**Crystals of three elements compared by Poisson's ratio, formation energy and Young's modulus**

This entry covers 16 crystals of three elements. Their Poisson's ratio, formation energy and Young's modulus were calculated with PET-MAD-S 1.6, using UPET.

```
crystal	structure	Poisson's ratio	formation energy (eV/atom)	Young's modulus (GPa)
ZrHfN2	P-6m2	0.19	-1.95	412.41
Hf2Ta3C5	C2/m	0.24	-0.91	370.79
Si3Ge3N8	R3	0.27	-0.66	338.52
ThY3N4	Pm-3m	0.21	-1.94	255.58
VMoC	I-4m2	0.30	-0.28	254.22
TiTaMo4	Cmmm	0.29	-0.18	229.17
TiInRu2	P4/mmm	0.29	-0.45	217.30
TiRu2Mo	P4/mmm	0.33	-0.32	192.86
Zr4Si3Ge5	Cm	0.21	-0.63	183.28
AlRuN2	R-3m	0.39	-0.39	175.49
La4SbP3	Pm-3m	0.21	-1.67	103.26
Al4SbP3	P-43m	0.25	-0.55	102.01
AlIn4P5	R3m	0.29	-0.43	84.22
ZrHfH4	Fd-3m	0.39	-0.56	70.66
Sc4AsN3	Cm	0.36	-1.65	69.52
Ca3SbCl3	Pm-3m	0.22	-2.17	57.20
```

The Poisson's ratio and the formation energy tend to rise together. Some crystals do not follow this. ZrHfH4 and TiTaMo4 do not fit the tendency. The Poisson's ratio is 0.39 for ZrHfH4 and 0.29 for TiTaMo4. The formation energy is −0.56 eV/atom for ZrHfH4 and −0.18 eV/atom for TiTaMo4, so the formation energy of ZrHfH4 is lower. Split the table into the 3 crystals that contain molybdenum and the rest. The mean formation energy is −0.26 eV/atom for the first group and −1.07 eV/atom for the second.